Band gap and effective electron mass of crystals of three elements

The table below lists the band gap and effective electron mass of 11 crystals of three elements. All values were calculated with PBE+rVV10L in VASP. For the geometry, structures that had previously been relaxed with PBE were used.

```
crystal	structure	band gap (eV)	electron mass (mₑ)
La2MgO4	I4/mmm	2.44	0.573
Mg6SeS5	P3m1	2.62	0.244
HfSnS4	Imma	0.32	0.178
ZnSiO3	C2/m	2.70	0.378
CaTi2O5	Pmmn	2.99	1.261
ZnCdTe2	R3m	0.58	0.058
ZnSnO3	C2/m	1.54	0.244
ZnAl2S4	spinel	2.43	0.426
Li2PbO2	C2/c	2.32	0.599
Na2PbO2	C2/c	1.80	0.780
Cd2SeS	P-4m2	0.65	0.075
```

At the top end, the effective electron mass of CaTi2O5 was 1.261 mₑ. At the bottom end was ZnCdTe2, with an effective electron mass of 0.058 mₑ. When the crystals were compared, those with a larger band gap mostly also had a larger effective electron mass. This did not hold for Mg6SeS5 and Na2PbO2. The band gap of Mg6SeS5 was larger, 2.62 eV against 1.80 eV, yet its effective electron mass was smaller, 0.244 mₑ against 0.780 mₑ. A second departure from the tendency appeared for ZnSiO3 against Li2PbO2. The larger band gap belonged to ZnSiO3 (2.70 eV, compared with 2.32 eV for Li2PbO2), but the effective electron mass we calculated for ZnSiO3 (0.378 mₑ) is smaller than that for Li2PbO2 (0.599 mₑ).